Each row is one of 6 crystals of four elements. The columns hold elastic constant C44, elastic constant C11 and band gap. The values come from PBE calculations run in the unnamed plane-wave code.

| crystal | C44 (GPa) | C11 (GPa) | band gap (eV) |
|---|---|---|---|
| Ba3ZrHf2O9 (P-3m1) | 103 | 277.93 | 3.45 |
| Ba2ZrHfO6 (P4/mmm) | 86 | 299.38 | 3.29 |
| Mg3ZnSe3S (R3m) | 17 | 80.68 | 2.18 |
| Sc3AlGaN5 (R3m) | 102 | 414.12 | 0.75 |
| Sr2SnBiP2 (P4mm) | 14 | 70.24 | 0.00 |
| NbCr2WN2 (P4/nmm) | 75 | 549.28 | 0.00 |

Ba3ZrHf2O9 and Sc3AlGaN5 are close in elastic constant C44 (103 GPa and 102 GPa). They are far apart in band gap (3.45 eV and 0.75 eV). Where the elastic constant C44 is higher, the band gap is usually larger too. Sc3AlGaN5 and Ba2ZrHfO6 are one exception to this. The elastic constant C44 of Sc3AlGaN5 is higher (102 GPa against 86 GPa). Its band gap is smaller (0.75 eV against 3.29 eV).